Point defects in crystals that contain magnesium, calculated outward shift of the neighbours, defect formation energy and density of states near the Fermi level

Below are calculated values of the outward shift of the neighbours, defect formation energy and density of states near the Fermi level for 11 point defects in crystals that contain magnesium. The method throughout was PBEsol, run in VASP 6.6.1.

```
crystal      crystal structure                                                               defect  mean outward shift of neighbours (Å)  defect formation energy (eV)  DOS within 0.4 eV of the Fermi level (states/eV per atom)
MgCuPI                    Pmm2                                   P-on-Cu antisite, cell of 32 atoms                                -0.061                         -0.25                                                      0.401
MgIr2Si                Heusler                                  Mg-on-Si antisite, cell of 32 atoms                                 0.079                         -0.45                                                      0.152
Li11Mg                   P-6m2                           Li vacancy (site 3 of 6), cell of 47 atoms                                -0.020                          0.64                                                      0.460
Mg2Hg                     Pnma                           Mg vacancy (site 1 of 2), cell of 23 atoms                                -0.045                          0.76                                                      0.325
MgAuSb                   I-4m2  Au vacancy, −2% biaxial strain in the (001) plane, cell of 23 atoms                                -0.130                          0.71                                                      0.160
Mg3In               Cu3Au type                                         In vacancy, cell of 31 atoms                                -0.009                          1.49                                                      0.421
Li2Mg3As2Se             P4/mmm                                         Se vacancy, cell of 31 atoms                                -0.081                          3.17                                                      0.219
MgZn2              cubic Laves                                         Zn vacancy, cell of 23 atoms                                -0.076                          0.40                                                      0.279
Mg4PbAs2P2              P4/mmm                                         Pb vacancy, cell of 35 atoms                                 0.132                          2.28                                                      0.518
Mg10InAs                  Amm2                    As-on-Mg antisite (site 1 of 7), cell of 36 atoms                                -0.058                         -0.64                                                      0.398
MgCu                      P4mm                   Mg-on-Cu antisite (13-fold site), cell of 24 atoms                                 0.082                          0.30                                                      0.307
```

Defect formation energy runs from -0.64 eV for the As-on-Mg antisite in Mg10InAs up to 3.17 eV for the Se vacancy in Li2Mg3As2Se. Sorting by defect formation energy does not bring the density of states near the Fermi level into any recognisable order here. Mean defect formation energy: 1.60 eV for the 3 crystals that contain arsenic, 0.45 eV for all the others. Neutral defects throughout. The energies assume atoms are exchanged with the pure elements.